The table below lists the maximum atomic spin moment, work function, band gap and density of states near the Fermi level of 6 single layers, calculated with r2SCAN+rVV10 in VASP. The geometries come from an earlier relaxation with PBE+D3(BJ).

| crystal | max. spin moment of an atom (μB) | work function (eV) | band gap (eV) | DOS within 0.2 eV of the Fermi level (states/eV per atom) |
|---|---|---|---|---|
| Ca2FeClO3 | 3.889 | 4.5 | 0.00 | 0.115 |
| HfVSe4 | 1.459 | 5.7 | 0.00 | 0.291 |
| Ni3CuI8 | 1.350 | 5.7 | 0.00 | 0.380 |
| HfVS4 | 1.197 | 6.1 | 0.00 | 0.326 |
| VSn2S6 | 1.120 | 6.3 | 0.00 | 0.111 |
| VSnSe4 | 1.364 | 5.8 | 0.00 | 0.395 |

The largest maximum atomic spin moment belongs to Ca2FeClO3 (3.889 μB), the smallest to VSn2S6 (1.120 μB). Crystals with a larger maximum atomic spin moment generally have a smaller work function. Against this tendency, the work function of VSnSe4 is larger than that of Ni3CuI8, 5.8 eV as opposed to 5.7 eV, even though VSnSe4 has the larger maximum atomic spin moment of the two (1.364 μB as opposed to 1.350 μB).